## Calculated c-axis phonon-limited resistivity at 300 K, Debye temperature and elastic constant C44 of crystals of two elements

For 11 crystals of two elements, the c-axis phonon-limited resistivity at 300 K, Debye temperature and elastic constant C44 were calculated with r2SCAN, using the unnamed code, and are collected in the following table.

| crystal | structure | c-axis phonon-limited resistivity at 300 K (μΩ cm) | elastic Debye temperature (K) | C44 (GPa) |
|---|---|---|---|---|
| NbMo3 | P4/mmm | 5 | 437 | 86.06 |
| AlNi | CsCl type | 6 | 541 | 134.96 |
| WP | WC type | 8 | 483 | 186.37 |
| NiSb | NiAs type | 10 | 333 | 68.35 |
| RhRu3 | P-6m2 | 11 | 525 | 148.99 |
| TaN | P-62m | 11 | 548 | 202.64 |
| PdSb | NiAs type | 16 | 238 | 44.62 |
| TiIr3 | I4/mmm | 22 | 436 | 223.56 |
| ScSe | NiAs type | 24 | 391 | 75.93 |
| CuIr | WC type | 38 | 338 | 59.57 |
| TiAl | NiAs type | 60 | 491 | 87.75 |

The highest Debye temperature in the table is found for TaN (548 K), and the lowest for PdSb (238 K). A tendency can be seen for the elastic constant C44 to be higher where the Debye temperature is higher.

An exception is seen with AlNi and TiIr3: AlNi has the higher Debye temperature (541 K against 436 K), yet its elastic constant C44 (134.96 GPa) is lower than that of TiIr3 (223.56 GPa). For NbMo3 and TiIr3, the Debye temperature is nearly the same, 437 K against 436 K. Their elastic constants C44, however, are clearly different, 86.06 GPa against 223.56 GPa.